### Films that contain titanium: computed surface energy and mean nearest-neighbour distance

Below you will find surface energy and mean nearest-neighbour distance of 18 films that contain titanium. The numbers come from PET-OMAD-S calculations run in UPET.

```
crystal          crystal structure    film  surface energy (J/m²)  mean nearest-neighbour distance (Å)
TiAg(100)                   P4/nmm   5.7 Å                    1.8                                2.715
TiAl6Mo(010)                  C2/m   9.5 Å                    1.9                                2.639
TiW2(100)                     Fmmm   6.3 Å                    3.3                                2.620
TiSi(010)                     Cmmm   4.2 Å                    1.3                                2.573
TiAlRu2(110)                P4/mmm  10.7 Å                    2.6                                2.566
TiMo2(010)                    Fmmm   4.6 Å                    2.5                                2.550
TiNbSi3Ge(100)                  C2   6.3 Å                    2.0                                2.549
TiSnSe4(110)                  Imma   5.2 Å                    0.3                                2.473
TiNbSi4(110)                  F222   6.2 Å                    2.5                                2.450
TiPtSi2(010)                P2_1/m   3.7 Å                    1.8                                2.417
ZrTiS4(010)                 P2_1/m   7.3 Å                    0.8                                2.319
Ti6C5N(010)                   C2/m   4.5 Å                    4.1                                2.084
HfTiCN(110)                 P4/mmm   4.4 Å                    1.7                                2.075
TiMoN2(10-10)                P-3m1   7.4 Å                    2.0                                2.067
Ti2C(11-20)                   R-3m   7.6 Å                    2.9                                2.046
HfTiN2(11-20)                P-6m2   4.6 Å                    2.6                                1.992
Ti3MoSi2C6(100)                 C2   9.7 Å                    1.7                                1.901
HfTi2Si3C6(010)                 Cm   4.8 Å                    2.0                                1.891
```

The largest mean nearest-neighbour distance in the table belongs to TiAg(100), at 2.715 Å, and the smallest to HfTi2Si3C6(010), at 1.891 Å. Knowing the surface energy of a crystal here tells you little about its mean nearest-neighbour distance.